For 8 crystals that contain gallium I calculated the density of states near the Fermi level, degree of spin polarisation near the Fermi level and maximum atomic spin moment with r2SCAN, using VASP. The results are in the table below.

```
crystal                DOS within 0.2 eV of the Fermi level (states/eV per atom)  degree of spin polarisation (%)  max. spin moment of an atom (μB)
TiMn2Ga5 (I4/mmm)                                                          0.333                             24.9                               3.2
MnGa (CsCl type)                                                           0.537                             56.3                               3.5
GaFe5 (Cmmm)                                                               0.541                             36.8                               2.8
MnGa4Ir3 (Im-3m)                                                           0.565                             25.3                               3.4
MnGaPt (half-Heusler)                                                      0.647                             40.4                               4.1
MnGaNi2 (Heusler)                                                          0.695                             50.2                               3.7
SmGa3Cu (I-4m2)                                                            0.845                             63.2                               5.3
GaFe3 (Fm-3m)                                                              0.950                             65.4                               2.7
```

I see a general tendency for a higher density of states near the Fermi level to go with a higher degree of spin polarisation near the Fermi level. MnGa4Ir3 does not fit the trend. Compared with MnGa, its density of states near the Fermi level is higher (0.565 states/eV per atom against 0.537 states/eV per atom), while its degree of spin polarisation near the Fermi level is lower (25.3 % against 56.3 %).